Crystals of space group Cmm2 and their density and mean nearest-neighbour distance

For 6 crystals of space group Cmm2, density and mean nearest-neighbour distance were calculated with LAMMPS at the MEAM level, and the results are collected below. As for the mean atomic mass, it is given by the formula rather than computed.

```
crystal	density (g/cm³)	mean nearest-neighbour distance (Å)	mean atomic mass (u)
MnFe4Co3	8.2	2.45	56.89
MnFeCo2	8.3	2.44	57.16
FeCo	8.4	2.44	57.39
MnFe2Co8Ni	8.5	2.48	58.07
MnCo7	8.7	2.50	58.43
Ni3Pt5	17.5	2.62	143.93
```

At 17.5 g/cm³, the density of Ni3Pt5 is the highest in the set, while MnFe4Co3 comes lowest with 8.2 g/cm³. Sorted by density, the crystals fall in exactly the same order as sorted by mean atomic mass.